The table we put together listed the defect formation energy and maximum shift of a host atom of 12 point defects in crystals that contain lanthanum, all calculated with PET-MAD-S 1.6 in UPET.

| crystal | crystal structure | defect | defect formation energy (eV) | max. shift of a host atom (Å) |
|---|---|---|---|---|
| LaRuSi | P4/nmm | La vacancy, cell of 23 atoms | 2.76 | 0.074 |
| La2Mg17 | P6_3/mmc | La vacancy (18-fold site), cell of 37 atoms | 2.73 | 0.107 |
| LaIr2 | cubic Laves | La vacancy, cell of 23 atoms | 1.38 | 0.476 |
| LaRh3B2 | P6/mmm | La vacancy, cell of 35 atoms | 1.37 | 0.660 |
| LaAgSb2 | P4/nmm | Sb vacancy (8-fold site), cell of 31 atoms | 1.36 | 0.054 |
| LaIrGe3 | I4mm | Ir-on-Ge antisite (4-fold site), cell of 25 atoms | 1.05 | 0.176 |
| LaIn5Ir | P4/mmm | Ir-on-In antisite (12-fold site), cell of 28 atoms | 0.93 | 0.158 |
| LaB4C2 | Amm2 | C vacancy, cell of 27 atoms | 0.52 | 0.259 |
| LaIn3 | Cu3Au type | In vacancy, cell of 31 atoms | 0.50 | 0.037 |
| LaY3Al8 | P-4m2 | La-on-Y antisite (next to 12 Al and 4 Y), cell of 24 atoms | 0.18 | 0.044 |
| LaY3P4 | I4/mmm | La-on-Y antisite (site 1 of 2), cell of 32 atoms | 0.17 | 0.078 |
| LaScPd6 | P4/mmm | Sc-on-Pd antisite (next to 8 Pd and 4 Sc), cell of 32 atoms | -0.47 | 0.204 |

The La vacancy in LaRh3B2 stood out with the largest maximum shift of a host atom of the set, 0.660 Å, and the In vacancy in LaIn3 with the smallest maximum shift of a host atom, 0.037 Å. The maximum shifts of a host atom and defect formation energies in the table did not line up in any clear way.

Each defect was neutral, and its energy counted atoms as exchanged with the pure elements.